**Formation energy, density of states near the Fermi level and mean nearest-neighbour distance of crystals that contain tin**

The table below lists the formation energy, density of states near the Fermi level and mean nearest-neighbour distance of 11 crystals that contain tin, calculated with LDA in CP2K. I added the mean atomic mass for comparison. It comes from the formula, not from the calculations.

| crystal | structure | formation energy (eV/atom) | mean atomic mass (u) | DOS within 0.2 eV of the Fermi level (states/eV per atom) | mean nearest-neighbour distance (Å) |
|---|---|---|---|---|---|
| Hg4SnTe4Se | R3m | -0.1374 | 151 | 0.39 | 2.935 |
| Ni3Sn2Bi2 | C2/m | -0.0124 | 119 | 0.46 | 2.583 |
| Sn2TeSe | P4mm | 0.1487 | 111 | 0.43 | 2.996 |
| InCuAgSn | Pm | 0.0443 | 101 | 0.33 | 2.680 |
| NiCu2Ag3Sn2 | Pmm2 | 0.0699 | 93 | 0.33 | 2.680 |
| Ge3Sn4C | Amm2 | 0.4172 | 88 | 0.13 | 2.393 |
| SiSn | CsCl type | 0.5166 | 73 | 0.52 | 2.968 |
| SiGeSn | C2/m | 0.0728 | 73 | 0.05 | 2.438 |
| CdSn3O4 | Amm2 | -1.2467 | 67 | 0.09 | 2.153 |
| Zn2SnSeS2 | Imm2 | -0.4783 | 65 | 0.21 | 2.538 |
| Si3Sn3C2 | P3m1 | 0.2964 | 58 | 0.32 | 2.140 |

Of all the crystals here, SiSn has the highest density of states near the Fermi level (0.52 states/eV per atom), while SiGeSn has the lowest (0.05 states/eV per atom). There is a general tendency for the mean nearest-neighbour distance and the density of states near the Fermi level to rise together, though not in every case. SiGeSn and Si3Sn3C2 go against this. The mean nearest-neighbour distance of SiGeSn is larger (2.438 Å against 2.140 Å), but its density of states near the Fermi level is lower than that of Si3Sn3C2 (0.05 states/eV per atom against 0.32 states/eV per atom). The mean nearest-neighbour distance is almost the same for CdSn3O4 and Si3Sn3C2, 2.153 Å and 2.140 Å, while the density of states near the Fermi level differs clearly, 0.09 states/eV per atom against 0.32 states/eV per atom.